## Calculated change in volume per atom and maximum gap near the Fermi level of magnesium-doped crystals

For 14 magnesium-doped crystals, we calculated the change in volume per atom and maximum gap near the Fermi level with PBEsol, using VASP, and the results are collected in the table below.

\begin{tabular}{lrrrr}
\hline
crystal & crystal structure & defect & change in volume (\%) & max. gap near the Fermi level (eV) \\
\hline
NaAlI4 & Pnma & Mg-doped, cell of 24 atoms & -0.21 & 2.3 \\
La2AlFeO6 & R-3 & Mg-doped, cell of 40 atoms & 1.34 & 0.3 \\
Ga2InP3 & P3m1 & Mg-doped, cell of 24 atoms & 1.26 & 1.0 \\
LiZnN & half-Heusler & Mg-doped, cell of 48 atoms & 2.56 & 0.5 \\
Y2Sc5InN8 & C222 & Mg-doped, cell of 32 atoms & -0.13 & 0.5 \\
NaLiTa2O6 & R3 & Mg-doped, cell of 40 atoms & 0.24 & 3.2 \\
Cu2O & Pn-3m & Mg-doped, cell of 24 atoms & 2.13 & 0.5 \\
NaNO3 & R-3c & Mg-doped, cell of 40 atoms & -3.58 & 3.0 \\
ZnS & P6\_3mc & Mg-doped, cell of 36 atoms & 0.91 & 2.1 \\
ZnO & wurtzite & Mg-doped, cell of 36 atoms & 0.01 & 0.8 \\
K2SnAs2S6 & P-3 & Mg-doped, cell of 33 atoms & -2.33 & 1.2 \\
VAg3O4 & C2/c & Mg-doped, cell of 32 atoms & -0.80 & 0.7 \\
LiAlO2 & P4\_12\_12 & Mg-doped, cell of 32 atoms & 2.95 & 4.2 \\
GaAl3N4 & Pm-3m & Mg-doped, cell of 32 atoms & 0.24 & 3.2 \\
\hline
\end{tabular}

The values of the change in volume per atom span from −3.58 %, found for Mg-doped NaNO3, to 2.95 %, found for Mg-doped LiAlO2. The change in volume per atom does not follow the maximum gap near the Fermi level in any evident way across this set. Averaged over the 3 crystals that contain lithium, the change in volume per atom is 1.92 %, compared with −0.11 % for the remaining ones.